Point defects in crystals that contain indium: distance to the site's neighbours and change in volume per atom

This brief covers 13 point defects in crystals that contain indium. The distance to the site's neighbours and change in volume per atom in the table come from my PBE calculations in VASP.

```
crystal        crystal structure                                                               defect  mean distance to neighbours (Å)  change in volume (%)
YScInN3                     Cmcm                                            S-doped, cell of 24 atoms                            2.595                 6.119
AlGaIn2O6                  P-6m2                                           Sn-doped, cell of 40 atoms                            2.065                 3.380
Ga2In2AsP3                   R3m                                                             16.7% Ge                            2.571                 1.732
InP                        I-4m2  Sn-doped, −0.5% biaxial strain in the (001) plane, cell of 32 atoms                            2.578                 0.849
ScInCu2                  Heusler                                           Pb-doped, cell of 32 atoms                            2.859                 0.831
Zr2InCo2                  P4/mbm                                                             12.5% Na                            2.824                 0.761
GaInAs2                      R3m                   14.3% Sn, +0.8% biaxial strain in the (0001) plane                            2.669                 0.593
YSc2InN4                   I-4m2                                           Sn-doped, cell of 32 atoms                            2.353                 0.322
In                         I-43m                                           Pb-doped, cell of 29 atoms                            3.664                 0.274
Sc4InN5                   I4/mmm                                           Zn-doped, cell of 50 atoms                            2.295                -0.819
Na2AlInSi4O12                 C2                                           Li-doped, cell of 40 atoms                            2.352                -0.821
Mg6InAg                   P4/mmm                                           Au-doped, cell of 32 atoms                            3.096                -1.477
GaIn3Sb4                      Cm                                                                25% S                            2.653                -4.228
```

I find the largest change in volume per atom for S-doped YScInN3 (6.119 %) and the smallest for GaIn3Sb4 with 25% S (-4.228 %). I find no clear link between the distance to the site's neighbours and the change in volume per atom for these crystals. The distance to the site's neighbours hardly differs between GaInAs2 with 14.3% Sn (2.669 Å) and GaIn3Sb4 with 25% S (2.653 Å), while the change in volume per atom does, at 0.593 % against -4.228 %.